# Gap between filled and empty levels and maximum shift of a host atom of point defects in crystals that contain silicon

The table lists the gap between filled and empty levels and maximum shift of a host atom of 6 point defects in crystals that contain silicon, calculated with PBEsol in Quantum ESPRESSO.

| crystal | crystal structure | defect | gap between filled and empty levels (eV) | max. shift of a host atom (Å) |
|---|---|---|---|---|
| Si | Ia-3 | Si vacancy, cell of 31 atoms | 0.0 | 1.13 |
| SiC | P6_3mc | Si vacancy (site 2 of 2), cell of 31 atoms | 0.4 | 0.33 |
| ZrSiC2 | P3m1 | C vacancy (site 6 of 8), cell of 47 atoms | 0.0 | 0.22 |
| SiGeN2O | Cm | Ge-on-Si antisite, cell of 30 atoms | 3.6 | 0.18 |
| SiGeO4 | Pnc2 | Si-on-Ge antisite, cell of 24 atoms | 3.4 | 0.08 |
| SiO2 | P4_12_12 | H interstitial, cell of 25 atoms | 3.3 | 0.04 |

Crystals with a larger gap between filled and empty levels mostly have a smaller maximum shift of a host atom. Compare the Ge-on-Si antisite in SiGeN2O and the H interstitial in SiO2: the gap between filled and empty levels is 3.6 eV for the Ge-on-Si antisite in SiGeN2O and 3.3 eV for the H interstitial in SiO2, while the maximum shift of a host atom is 0.18 Å and 0.04 Å. So the crystal with the larger gap between filled and empty levels here has the larger maximum shift of a host atom. Of the crystals, 3 contain oxygen. Their mean gap between filled and empty levels is 3.4 eV, compared with 0.1 eV for the remainder.